# Table of net spin moment per atom, Fermi velocity and degree of spin polarisation near the Fermi level for crystals of two elements

For 11 crystals of two elements, the table gives the net spin moment per atom, Fermi velocity and degree of spin polarisation near the Fermi level as calculated in ABINIT at the PBE level. Mean atomic masses need no calculation of the kind above. They are read off the chemical formula.

| crystal | structure | mean atomic mass (u) | net moment per atom (μB) | mean Fermi velocity (×10⁵ m/s) | degree of spin polarisation (%) |
|---|---|---|---|---|---|
| NiAg | R-3m | 83 | 0.14 | 3.100 | 52 |
| VFe | CsCl type | 53 | 0.40 | 3.140 | 57 |
| CoRu | R-3m | 80 | 0.55 | 4.002 | 17 |
| FeB | Cmcm | 33 | 0.70 | 2.855 | 43 |
| CoCu | R-3m | 61 | 0.80 | 3.483 | 65 |
| CoRu | CsCl type | 80 | 0.86 | 3.237 | 45 |
| CoPd | WC type | 83 | 1.14 | 3.189 | 75 |
| CrN | rock salt | 33 | 1.32 | 2.144 | 77 |
| CoO | rock salt | 37 | 1.48 | 0.982 | 84 |
| Fe3Si | Cu3Au type | 49 | 1.59 | 2.673 | 60 |
| CrSe | wurtzite | 65 | 2.00 | 2.874 | 100 |

There is a tendency for the Fermi velocity to be higher when the mean atomic mass is higher. NiAg and CoCu run counter to this tendency. The mean atomic mass of NiAg (83 u) exceeds that of CoCu (61 u), whereas the Fermi velocity of NiAg (3.100 ×10⁵ m/s) is lower than that of CoCu (3.483 ×10⁵ m/s). CoPd and CoRu (R-3m) also go against the tendency. With 83 u, CoPd has a higher mean atomic mass than CoRu (R-3m) with 80 u. Its Fermi velocity is nevertheless lower: 3.189 ×10⁵ m/s against 4.002 ×10⁵ m/s. Of all entries, CoRu (R-3m) has the highest Fermi velocity (4.002 ×10⁵ m/s) and CoO the lowest Fermi velocity (0.982 ×10⁵ m/s).